## Computed values of maximum atomic spin moment and maximum gap near the Fermi level for point defects in crystals that contain yttrium

This entry records calculated maximum atomic spin moment and maximum gap near the Fermi level for 10 point defects in crystals that contain yttrium. All values were obtained with PBEsol as implemented in Quantum ESPRESSO 7.5.

\begin{tabular}{lrrrr}
\hline
crystal & crystal structure & defect & max. spin moment of an atom (μB) & max. gap near the Fermi level (eV) \\
\hline
LaYH6O6 & P-6 & Li interstitial, cell of 29 atoms & 0.03 & 2.8 \\
YCuO2 & R-3m & Zn-doped, cell of 28 atoms & 0.09 & 1.7 \\
YAsO4 & I4\_1/amd & Y interstitial, cell of 37 atoms & 0.10 & 1.0 \\
YAl2GaN4 & P-42m & Pb-doped, cell of 32 atoms & 0.13 & 0.8 \\
LaYAl2O6 & R32 & Pb-doped, cell of 40 atoms & 0.14 & 2.1 \\
YSc3InN5 & Cm & Sc vacancy (site 1 of 3), cell of 29 atoms & 0.15 & 1.2 \\
YScNb2O8 & P2 & Y-on-Nb antisite (6-fold site), cell of 24 atoms & 0.26 & 2.6 \\
YPO4 & I4\_1/amd & Y vacancy, cell of 35 atoms & 0.27 & 5.8 \\
YScSiO5 & C2 & middle pair of F dopants, cell of 32 atoms & 0.35 & 4.1 \\
YGaN2 & P-4m2 & Y vacancy, cell of 31 atoms & 0.46 & 0.2 \\
\hline
\end{tabular}

The largest maximum atomic spin moment in the table belongs to the Y vacancy in YGaN2, at 0.46 μB. The smallest belongs to the Li interstitial in LaYH6O6, at 0.03 μB. For these crystals, knowing the maximum atomic spin moment gives little indication of the maximum gap near the Fermi level.